Using Quantum ESPRESSO at the WC level, the band gaps were computed for 7 crystals that contain strontium, and the table below reports them. Structural relaxation was carried out earlier with r2SCAN, and the relaxed structures served as input for these calculations. While the other values are calculated, the mean atomic mass is simply obtained from the chemical formula.

| crystal | mean atomic mass (u) | band gap (eV) |
|---|---|---|
| Na4SrCS (P-6m2) | 31.95 | 0.0 |
| SrAlSiH (P3m1) | 35.92 | 0.6 |
| SrAlGeH (P3m1) | 47.06 | 0.7 |
| SrLaNb2O6 (I-42m) | 50.83 | 0.0 |
| Sr3WO6 (R-3) | 54.27 | 3.3 |
| SrNiWPbO6 (F-43m) | 63.33 | 0.9 |
| Sr3Hf3In2C2 (P-4m2) | 105.20 | 0.0 |

No clear connection between the band gap and the mean atomic mass can be seen in these results. With WC, the calculated band gaps tend to be smaller than the measured values. The calculations say nothing about whether each of these crystals can be made, and a number of them exist only on paper.